The table below gives the shear modulus, volume per atom and refractive index of 8 crystals that contain oxygen, calculated with PBE+D3(BJ) in Quantum ESPRESSO 7.5.

| crystal | shear modulus (GPa) | volume per atom (Å³) | long-wavelength refractive index |
|---|---|---|---|
| AlOF (Pmmn) | 54 | 10.240 | 1.57 |
| MgO (rock salt) | 129 | 9.316 | 1.78 |
| BiBrO (P4/nmm) | 25 | 20.897 | 2.60 |
| AlIO (Pmmn) | 31 | 19.116 | 2.15 |
| MgO (P6_3/mmc) | 62 | 11.075 | 1.73 |
| BiClO (P4/nmm) | 31 | 18.619 | 2.48 |
| AlClO (Pmmn) | 34 | 15.027 | 1.75 |
| BiIO (P4/nmm) | 22 | 24.415 | 2.83 |

There is a general tendency for the volume per atom to be larger where the refractive index is higher, although the pattern is not strict. One departure from the trend involves MgO (rock salt) and MgO (P6_3/mmc). The refractive index is 1.78 for MgO (rock salt) and 1.73 for MgO (P6_3/mmc), whereas the volume per atom is 9.316 Å³ and 11.075 Å³ respectively, so the volume per atom of MgO (rock salt) is smaller despite its higher refractive index.